This table lists the outward shift of the neighbours and maximum shift of a host atom of 11 silicon vacancies, as calculated with PET-MAD-S 1.6 in UPET 0.3.1.

```
crystal    crystal structure                                                      defect  mean outward shift of neighbours (Å)  max. shift of a host atom (Å)
Si15C                   Amm2                 Si vacancy (site 8 of 11), cell of 31 atoms                                  0.16                           0.56
BaSrSi4                 P2/m                  Si vacancy (site 1 of 2), cell of 23 atoms                                 -0.12                           0.28
SiC                      R3m                  Si vacancy (site 5 of 5), cell of 39 atoms                                  0.24                           0.27
Pd6Si2Ge                 P-6                  Si vacancy (site 1 of 2), cell of 26 atoms                                  0.07                           0.27
Si7Ge                    R3m                  Si vacancy (site 3 of 7), cell of 31 atoms                                 -0.18                           0.21
W3MoSi7Ge               I4mm   Si vacancy (next to 1 Ge, 4 Si and 5 W), cell of 23 atoms                                 -0.04                           0.19
Ba3Si4              P4_2/mnm                  Si vacancy (8-fold site), cell of 27 atoms                                 -0.15                           0.17
WMo2Si6                 C222   Si vacancy (next to 2 Mo, 5 Si and 3 W), cell of 35 atoms                                 -0.05                           0.16
NiSi                   P2_13                                Si vacancy, cell of 31 atoms                                  0.06                           0.11
HfTiSi4                 Amm2                  Si vacancy (site 3 of 4), cell of 29 atoms                                  0.01                           0.10
ZrTiSi4                 F222  Si vacancy (next to 9 Si, 2 Ti and 3 Zr), cell of 35 atoms                                 -0.01                           0.08
```

The largest maximum shift of a host atom in the table belongs to the Si vacancy in Si15C (0.56 Å), the smallest to the Si vacancy in ZrTiSi4 (0.08 Å). Across the table, knowing the maximum shift of a host atom of a crystal says little about its outward shift of the neighbours.